Crystals of space group P2/m: calculated density and volume per atom

The table lists the density and volume per atom of 13 crystals of space group P2/m, as calculated at the PET-MAD-S 1.6 level with UPET 0.3.1. Unlike the other quantities, the mean atomic mass follows from the composition alone and was not obtained from the calculations.

```
crystal    density (g/cm³)  volume per atom (Å³)  mean atomic mass (u)
TaW                 17.927                 16.89                182.39
KSc2AgTe4            5.206                 29.79                 93.41
Hf2TaNbC4           12.023                 11.72                 84.86
Ga3SbAs2             6.500                 20.47                 80.13
NaLaCd4P4            5.297                 23.05                 73.54
Co2PtPbO4           10.667                 11.37                 73.02
W3MoSi8              9.067                 13.31                 72.68
MgAlSe2I             4.031                 27.69                 67.23
Al2RhRu              8.077                 13.26                 64.49
Co2PdPbO4            9.038                 11.38                 61.94
TiNbRu2O8            6.024                 10.82                 39.24
Mg6ZnCdO8            4.762                  9.84                 28.23
GaAgB4C4             4.358                 10.24                 26.89
```

The mean atomic mass and the volume per atom are found to rise together in most cases. Not every pair fits. For Hf2TaNbC4 the mean atomic mass is 84.86 u and the volume per atom is 11.72 Å³. For MgAlSe2I they are 67.23 u and 27.69 Å³. The volume per atom of Hf2TaNbC4 is smaller, although its mean atomic mass is higher. A pair with closely matching mean atomic masses is formed by NaLaCd4P4 (73.54 u) and W3MoSi8 (72.68 u). Their volumes per atom are nevertheless clearly apart, at 23.05 Å³ and 13.31 Å³.